### Calculated densities for crystals that contain zirconium

We start from a table of 13 crystals that contain zirconium. The columns give the densities, which were obtained from PBE calculations run in VASP 6.6.1. The mean atomic mass is not a result of the calculations. It follows directly from the chemical formula.

```
crystal	density (g/cm³)	mean atomic mass (u)
ZrSi2SnO8 (P1)	2.85	32.84
Ba2ZrTiO6 (P4/mmm)	6.03	50.97
LiLaZrHfO6 (I-4)	6.32	51.16
Sr2ZrHfO6 (Amm2)	6.24	54.09
Ba2Zr2N3F3 (P4mm)	5.26	55.61
ZrCuP (P-62m)	6.77	61.91
Zr3SnPb2O9 (P4/mmm)	7.19	63.38
ZrTi2Pb3O9 (Pmm2)	7.34	63.50
ZrNi5 (F-43m)	8.48	64.11
Zr3Co3Si2Ge (P-62m)	7.07	64.36
ZrTiPb2O6 (R3m)	7.78	64.95
ZrHfTi2Se8 (Cmm2)	5.53	83.10
CaZrAg2Pb2 (P-62m)	8.65	126.91
```

The highest density in the table belongs to CaZrAg2Pb2 (8.65 g/cm³). The lowest belongs to ZrSi2SnO8 (2.85 g/cm³). Now compare mean atomic mass with density. On the whole, the crystals with a higher mean atomic mass are also the ones whose density is higher.

An exception appears with ZrHfTi2Se8 and Zr3SnPb2O9. Although ZrHfTi2Se8 has the higher mean atomic mass (83.10 u against 63.38 u), its density of 5.53 g/cm³ is lower than the 7.19 g/cm³ of Zr3SnPb2O9. Why is ZrHfTi2Se8 less dense than Zr3SnPb2O9 when its atoms are heavier? Its volume per atom of 24.947 Å³ is enough larger than the 14.635 Å³ of Zr3SnPb2O9 to outweigh the extra mass. Splitting the table helps here. The 4 crystals that contain lead average 7.74 g/cm³ in density, while the rest average 6.06 g/cm³.